Crystals of space group P4/mmm that contain carbon and their elastic constant C44, minimum optical phonon frequency and elastic constant C33

Listed here are 18 crystals of space group P4/mmm that contain carbon together with their elastic constant C44, minimum optical phonon frequency and elastic constant C33. The calculations used PET-OMat-S as implemented in UPET 0.3.1. Only the mean atomic mass is not calculated. It is fixed by the formula.

```
crystal    C44 (GPa)  min. optical phonon at Γ (cm⁻¹)  C33 (GPa)  mean atomic mass (u)
TiVC2         177.62                           291.95     587.63                    31
TaVC2         157.74                           199.97     630.50                    64
ZrVC2         151.99                           203.29     508.17                    42
HfTiC2        145.58                           213.44     478.53                    63
TiAlCN        141.91                           178.32     365.05                    25
TaVCN         133.80                            81.74     673.11                    64
TaNbC2        130.40                           165.95     619.31                    74
NbCrC2         95.48                           -39.72     470.01                    42
Fe6GeSnC2      89.99                           114.94     374.13                    55
Ga3Ni9C        83.50                            82.45     221.94                    58
Sc6AlGaC2      78.08                           119.73     214.10                    39
Lu6AlGaC2      68.06                            58.39     201.52                   117
Mn6AlAuC2      67.80                            98.11     295.49                    58
Mn6AlAgC2      65.27                           111.39     254.22                    49
Mn6AlCuC2      60.36                           121.80     248.73                    44
HfNbSiC        48.14                           -77.67     392.37                    78
Mn6Cd2CN       44.80                            99.56     110.84                    58
Na4Mg2CS2      14.72                            79.91      36.61                    24
```

At the top of the range in elastic constant C44 stands TiVC2 with 177.62 GPa. At the bottom stands Na4Mg2CS2 with 14.72 GPa. Crystals with a higher elastic constant C33 mostly have a higher elastic constant C44 as well. Compare HfNbSiC with Ga3Ni9C. HfNbSiC has the higher elastic constant C33, 392.37 GPa against 221.94 GPa, and still its elastic constant C44 of 48.14 GPa is lower than the 83.50 GPa of Ga3Ni9C. TaVCN and TiVC2 are another exception. TaVCN has the higher elastic constant C33 (673.11 GPa against 587.63 GPa), yet its elastic constant C44 is lower, at 133.80 GPa compared with 177.62 GPa. The mean elastic constant C44 is 155.29 GPa among the 4 crystals that contain vanadium and 81.01 GPa among the others. In the table, phonon frequencies below zero are imaginary frequencies written as negative numbers. Where they appear, the structure is not stable as given.